Here we collect 14 crystals that contain mercury together with their Young's modulus, volume per atom and density. Every value was calculated with WC, using SIESTA 5.4.2.

```
crystal       structure  Young's modulus (GPa)  volume per atom (Å³)  density (g/cm³)
Na2ZnHgH6         Fm-3m                   52.3                  10.9             4.83
Mg3HgF8            C2/m                   85.6                  12.4             4.73
Hg4TeSe3           Cmmm                   64.5                  24.4             9.92
HgTe          rock salt                   65.1                  26.4            10.32
MgHgSn2As4          I-4                   54.6                  28.5             5.55
Hg3TeS2           I-4m2                   39.1                  28.6             7.68
CdHg3Se4          P-43m                   32.5                  29.1             7.34
HgCdSe2           P-4m2                   33.0                  29.3             6.68
Na2HgSI          P4/mmm                   24.4                  29.8             4.52
HgSe        zinc blende                   30.7                  29.8             7.78
MgHgPb2As4          I-4                   43.4                  30.1             6.48
Hg4Te3S           P-43m                   44.5                  31.4             8.06
Hg2TeSe             R3m                   37.3                  32.1             7.86
MgHgTe2            P3m1                   30.4                  34.8             5.72
```

- The Young's modulus ranges from 24.4 GPa for Na2HgSI up to 85.6 GPa for Mg3HgF8.
- The Young's modulus and the volume per atom tend to move in opposite directions: crystals with a higher Young's modulus usually have a smaller volume per atom.
- One exception: Hg4Te3S has a higher Young's modulus than CdHg3Se4 (44.5 GPa against 32.5 GPa), while its volume per atom is larger (31.4 Å³ against 29.1 Å³).